## Crystals that contain fluorine and their density, band gap, formation energy and volume per atom

The table that follows gathers 11 crystals that contain fluorine together with their density, band gap, formation energy and volume per atom. The values are not measured but calculated, with PBE as implemented in VASP 6.6.1.

| crystal | structure | density (g/cm³) | band gap (eV) | formation energy (eV/atom) | volume per atom (Å³) |
|---|---|---|---|---|---|
| LiAlF4 | R-3m | 3.085 | 6.401 | −3.06 | 9.9 |
| MgAl2N2F2 | F-43m | 3.024 | 0.936 | −1.70 | 11.3 |
| MgCuF4 | Cmmm | 3.921 | 0.000 | −2.49 | 11.6 |
| CaMgF4 | Pmn2_1 | 3.338 | 6.340 | −3.60 | 11.6 |
| MgZn3F8 | Immm | 4.293 | 3.976 | −2.61 | 12.0 |
| MgPb2F6 | P-3m1 | 6.521 | 4.566 | −2.66 | 15.6 |
| Sr2NF | R-3m | 4.440 | 1.468 | −1.86 | 19.5 |
| Sb2AsNF | C2/m | 5.339 | 0.189 | −0.32 | 21.9 |
| RbHg2BO3F2 | R32 | 4.851 | 0.956 | −1.53 | 22.2 |
| BaCdCl2F2 | R-3m | 4.199 | 2.646 | −2.07 | 23.6 |
| CaZnI2F2 | R-3m | 3.155 | 2.967 | −1.73 | 34.8 |

Of the crystals in the table, LiAlF4 has the largest band gap, 6.401 eV, and MgCuF4 the smallest, 0.000 eV. A larger band gap goes, in most cases, with a lower formation energy. Consider RbHg2BO3F2 and MgCuF4. The band gap is 0.956 eV for RbHg2BO3F2 and 0.000 eV for MgCuF4, so RbHg2BO3F2 has the larger band gap. Its formation energy, however, is higher: −1.53 eV/atom, as against −2.49 eV/atom. The mean band gap is 0.864 eV for the 3 crystals that contain nitrogen and 3.482 eV for all the others.

As is common with PBE, the calculated band gaps are usually smaller than those found in measurements.